## Computed substitution energy and distance to the site's neighbours for a set of zinc-doped crystals

For each of 16 zinc-doped crystals, we calculated the substitution energy and distance to the site's neighbours with PET-OMat-S, using UPET 0.3.1, and the results are collected in the table below.

| crystal | crystal structure | defect | substitution energy (eV) | mean distance to neighbours (Å) |
|---|---|---|---|---|
| LiH | R-3m | Zn-doped, −2.4% biaxial strain in the (111) plane, cell of 32 atoms | 2.4 | 1.8880 |
| ScAl2GaN4 | P3m1 | Zn-doped, cell of 32 atoms | 3.6 | 2.0678 |
| Li2TaNbO6 | R3 | Zn-doped, cell of 40 atoms | 2.0 | 2.1600 |
| LaNiBN | P4/nmm | Zn-doped, cell of 32 atoms | 0.9 | 2.2876 |
| ScInN2 | P-3m1 | Zn-doped, cell of 36 atoms | 0.6 | 2.3186 |
| GaP | zinc blende | Zn-doped, cell of 32 atoms | 0.6 | 2.3755 |
| Al4As3P | P-43m | Zn-doped, cell of 32 atoms | 1.0 | 2.4562 |
| AlFe | CsCl type | Zn-doped, cell of 32 atoms | 1.1 | 2.4598 |
| CoNi3Si8 | C2/m | Zn-doped, cell of 36 atoms | 2.9 | 2.4692 |
| Ga8SbAs7 | R3m | Zn-doped, cell of 48 atoms | 0.4 | 2.4839 |
| FeCo | CsCl type | Zn-doped, cell of 32 atoms | 0.4 | 2.5002 |
| Al2In3Sb3As2 | R3m | Zn-doped, cell of 30 atoms | 0.3 | 2.6587 |
| TiPt3Si4 | Pm | Zn-doped, cell of 32 atoms | 0.4 | 2.6886 |
| CuSn | NiAs type | Zn-doped, cell of 32 atoms | 0.2 | 2.7608 |
| AuPt | P4/mmm | Zn-doped, cell of 24 atoms | −0.9 | 2.8721 |
| LuInAu2 | Heusler | Zn-doped, cell of 32 atoms | 0.9 | 3.0007 |

- A larger distance to the site's neighbours and a lower substitution energy tend to go together in these crystals, even if not every crystal fits the pattern.
- Not every pair follows this pattern. Compare Zn-doped CoNi3Si8 and Zn-doped LaNiBN: Zn-doped CoNi3Si8 has the larger distance to the site's neighbours, 2.4692 Å to 2.2876 Å, and still its substitution energy, 2.9 eV, is higher than the 0.9 eV of Zn-doped LaNiBN.
- In distance to the site's neighbours, Zn-doped Al4As3P and Zn-doped CoNi3Si8 hardly differ (2.4562 Å and 2.4692 Å). In substitution energy, on the other hand, they are clearly different (1.0 eV and 2.9 eV).

The defects are taken as neutral. Their energies are given for atoms exchanged with the pure elements.